We consider 9 crystals that contain aluminium. Their formation energy, elastic constant C12 and band gap were computed in GPAW at the r2SCAN level and are listed below.

| crystal | formation energy (eV/atom) | C12 (GPa) | band gap (eV) |
|---|---|---|---|
| AlN (rock salt) | -1.43 | 181.6 | 5.4 |
| Al2Ir (antifluorite) | -0.77 | 124.6 | 0.0 |
| LiAl2Rh (Heusler) | -0.74 | 109.8 | 0.0 |
| AlInS3 (R3c) | -0.97 | 75.5 | 2.2 |
| Mg2AlCuSe4 (I-42m) | -1.10 | 49.4 | 1.9 |
| AlCd2CuTe4 (I-42m) | -0.49 | 38.4 | 1.3 |
| Al4As3P (P-4m2) | -0.66 | 30.4 | 1.7 |
| AlIn2As3 (I-4m2) | -0.46 | 26.8 | 0.8 |
| Al3GaH12 (R-3m) | 0.03 | 14.4 | 2.6 |

Among these crystals, the elastic constant C12 of AlN is highest, namely 181.6 GPa. That of Al3GaH12 is lowest, namely 14.4 GPa. Crystals with a higher formation energy tend to have a lower elastic constant C12. The rule is not strict. Al2Ir is an exception. Its formation energy is higher than that of Mg2AlCuSe4 (-0.77 eV/atom against -1.10 eV/atom). Yet its elastic constant C12, 124.6 GPa, is higher than that of Mg2AlCuSe4, 49.4 GPa.